## Computed values of mean nearest-neighbour distance and surface energy for films that contain hafnium

The table lists the mean nearest-neighbour distance and surface energy of 10 films that contain hafnium, calculated with PET-MAD-S 1.6 in UPET.

| crystal | crystal structure | film | mean nearest-neighbour distance (Å) | surface energy (J/m²) |
|---|---|---|---|---|
| HfSn(11-20) | R-3m | 9.6 Å | 2.9889 | 1.330 |
| HfMoO5(100) | Pmn2_1 | 5.7 Å | 1.8244 | 0.401 |
| Hf3Ge2(100) | P4/mbm | 7.1 Å | 2.6937 | 2.300 |
| HfTiGe2(010) | Amm2 | 7.6 Å | 2.6742 | 1.537 |
| Hf2Nb3(010) | Fmmm | 9.8 Å | 2.8327 | 1.743 |
| HfTaNbC3(010) | Imm2 | 9.0 Å | 2.1659 | 1.616 |
| HfTiSiC(010) | Pmc2_1 | 4.8 Å | 2.2347 | 2.134 |
| Hf2Au(110) | I4/mmm | 6.8 Å | 2.8764 | 2.114 |
| HfSn2(0001) | P6_222 | 5.1 Å | 2.9043 | 1.217 |
| HfWO4(100) | Pmn2_1 | 4.6 Å | 1.9224 | 1.920 |

Of the crystals in the table, HfSn(11-20) has the largest mean nearest-neighbour distance, 2.9889 Å, and HfMoO5(100) the smallest mean nearest-neighbour distance, 1.8244 Å. Between mean nearest-neighbour distance and surface energy, the values in the table reveal no clear connection.